For 10 crystals of space group Pm-3m that contain nitrogen, the lattice parameters a were calculated with PBEsol, using ABINIT, and are given in the following table. Mean atomic masses are included for reference. They are fixed by the formula and are not calculated quantities.

```
crystal  a (Å)  mean atomic mass (u)
Ga3AlN4   4.18                    37
LuTi3N4   4.33                    47
YSc3N     4.58                    48
Zr4C3N    4.64                    52
Ga3InN    4.38                    68
Sr3AsN    5.04                    70
Sr3SbN    5.13                    80
Hf4C3N    4.58                    96
Sr3BiN    5.17                    97
La3YN     5.14                   104
```

Of all crystals listed, Sr3BiN has the largest lattice parameter a (5.17 Å) and Ga3AlN4 the smallest (4.18 Å). A higher mean atomic mass goes, as a rule, with a larger lattice parameter a.

The tendency does not hold for Hf4C3N and Sr3AsN. With a mean atomic mass of 96 u, Hf4C3N exceeds Sr3AsN (70 u), but the lattice parameter a of Hf4C3N, 4.58 Å, is smaller than that of Sr3AsN, 5.04 Å. Along Sr3AsN 5.04 Å, Sr3SbN 5.13 Å, Sr3BiN 5.17 Å, where only one element changes by descending one group of the periodic table, the lattice parameter a increases at every step. The mean lattice parameter a is 5.11 Å over the 3 crystals that contain strontium and 4.55 Å over the remaining ones.